Values of bulk modulus, Young's modulus and transverse speed of sound in a set of crystals of space group P-6m2

We calculated the bulk modulus, Young's modulus and transverse speed of sound of 14 crystals of space group P-6m2 with PBEsol, using VASP 6.6.1, and list them in the following table.

| crystal | bulk modulus (GPa) | Young's modulus (GPa) | transverse speed of sound (km/s) |
|---|---|---|---|
| Ta2NbN3 | 356 | 604.6 | 4.387 |
| TiV2CN2 | 302 | 488.9 | 5.827 |
| Li2Be2SbAs | 45 | 76.6 | 2.913 |
| Al2SbAs | 77 | 74.8 | 2.352 |
| KSr2AsI2 | 24 | 33.6 | 1.810 |
| TaMoC2 | 340 | 481.7 | 4.046 |
| YMg | 37 | 40.2 | 2.107 |
| Na3Li3Sb2 | 24 | 32.7 | 2.128 |
| ZrHfC2 | 243 | 374.6 | 3.921 |
| LaPtSb | 97 | 87.6 | 1.781 |
| BaAlPb | 35 | 58.9 | 1.952 |
| CrMo3N4 | 381 | 567.3 | 5.072 |
| Zr3Hf | 102 | 97.7 | 2.079 |
| CrMoCN | 373 | 628.5 | 5.662 |

In most cases, the higher the bulk modulus, the higher the Young's modulus. Compared with Li2Be2SbAs, Al2SbAs has a higher bulk modulus (77 GPa versus 45 GPa) and yet a lower Young's modulus (74.8 GPa versus 76.6 GPa).